# Calculated densities of states near the Fermi level of crystals that contain lanthanum

For a first look at crystals that contain lanthanum, the table shows the densities of states near the Fermi level of 10 of them, as calculated with LDA in FLEUR. Before these calculations, the crystal structures had been relaxed with a different method, PBE. The mean atomic mass is worked out from the formula, not from the calculations.

| crystal | structure | mean atomic mass (u) | DOS within 0.2 eV of the Fermi level (states/eV per atom) |
|---|---|---|---|
| LaNi2 | cubic Laves | 85.4 | 0.59 |
| LaTe | rock salt | 133.3 | 0.74 |
| LaCeH6 | R-3m | 35.6 | 0.94 |
| LaTiO3 | cubic perovskite | 47.0 | 0.42 |
| LaAl3Cu | I4mm | 56.7 | 0.29 |
| LaZnCu | Imm2 | 89.3 | 0.77 |
| LaCuSbO | P4/nmm | 85.1 | 0.32 |
| LaFe2Ge2 | I4/mmm | 79.2 | 0.83 |
| LaSn2Pb | P4/mmm | 145.9 | 0.67 |
| LaCo5 | P6/mmm | 72.3 | 1.77 |

Knowing the mean atomic mass of a crystal here does not tell you much about its density of states near the Fermi level. The highest density of states near the Fermi level belongs to LaCo5 (1.77 states/eV per atom), and the lowest to LaAl3Cu (0.29 states/eV per atom).